The table lists static permittivity and refractive index for 9 crystals that contain fluorine, calculated with r2SCAN+D4 in the unnamed code.

```
crystal                    static relative permittivity  long-wavelength refractive index
RbCdF3 (cubic perovskite)                         11.57                               1.5
RbAsF6 (R-3)                                       4.43                               1.4
HgH4C3NF2 (P-1)                                    6.29                               1.8
CdF2 (fluorite)                                    7.76                               1.6
NaLi3F4 (Pm-3m)                                   19.69                               1.4
RbPF6 (R-3)                                        4.31                               1.4
CaF2 (Pnnm)                                        6.33                               1.4
LiF (rock salt)                                    8.37                               1.4
RbMgF3 (cubic perovskite)                          5.73                               1.5
```

Of all entries, NaLi3F4 has the highest static permittivity, 19.69, and RbPF6 the lowest, 4.31. In this set of crystals, static permittivity shows no clear dependence on refractive index.